For 12 crystals of space group P4/mmm, the volume per atom and shear modulus given below were calculated at the PBE level using SIESTA 5.4.2.

```
crystal   volume per atom (Å³)  shear modulus (GPa)
CoRu2W                   13.54                  163
Pb2SeS                   29.21                   28
AgPt                     16.64                   27
PdPt                     15.38                   54
HfTiC2                   11.53                  178
Mg4GeSn                  24.42                   31
NbCoRu2                  13.93                  120
HgRu2Si                  15.07                   83
Li2MgSn                  19.54                   21
Cr2FeRuN                 10.80                  167
HfTaC2                   11.82                  212
HfNbC2                   11.91                  201
```

Crystals with a higher shear modulus tend to have a smaller volume per atom. The tendency does not hold for Pb2SeS compared with Li2MgSn. Although the shear modulus of Pb2SeS is higher, 28 GPa as opposed to 21 GPa, its volume per atom of 29.21 Å³ is larger than the 19.54 Å³ of Li2MgSn. Averaged over the 3 crystals that contain hafnium, the volume per atom is 11.75 Å³. For the remaining crystals the mean is 17.61 Å³.